The table covers 8 point defects in crystals that contain ruthenium. Their change in volume per atom and density of states near the Fermi level were obtained from calculations with PBE in Quantum ESPRESSO 7.5.

| crystal | crystal structure | defect | change in volume (%) | DOS within 0.4 eV of the Fermi level (states/eV per atom) |
|---|---|---|---|---|
| CoNi2RuSi8 | P4/mmm | Al-doped, cell of 24 atoms | 3.426 | 0.259 |
| Ru | hcp | 6.25% Co | -1.339 | 0.926 |
| HfIrRu2O8 | P2/m | 12.5% N | 0.157 | 0.547 |
| RuWN | P4/nmm | 12.5% C | 0.735 | 0.642 |
| Ir3RuO8 | Cmmm | 12.5% F | 2.413 | 0.493 |
| Ru3Re | P6_3/mmc | Mo-doped, cell of 24 atoms | 0.246 | 0.747 |
| IrRu4 | P-3m1 | 12.5% Mn | -1.885 | 0.926 |
| Al4RuMo | Cmmm | Pb-doped, cell of 36 atoms | 2.109 | 0.794 |

The change in volume per atom ranges from -1.885 % for IrRu4 with 12.5% Mn to 3.426 % for Al-doped CoNi2RuSi8. Where the change in volume per atom is larger, the density of states near the Fermi level is usually lower. Pb-doped Al4RuMo has a larger change in volume per atom than HfIrRu2O8 with 12.5% N, 2.109 % against 0.157 %, but a higher density of states near the Fermi level, 0.794 states/eV per atom against 0.547 states/eV per atom. This runs against the trend.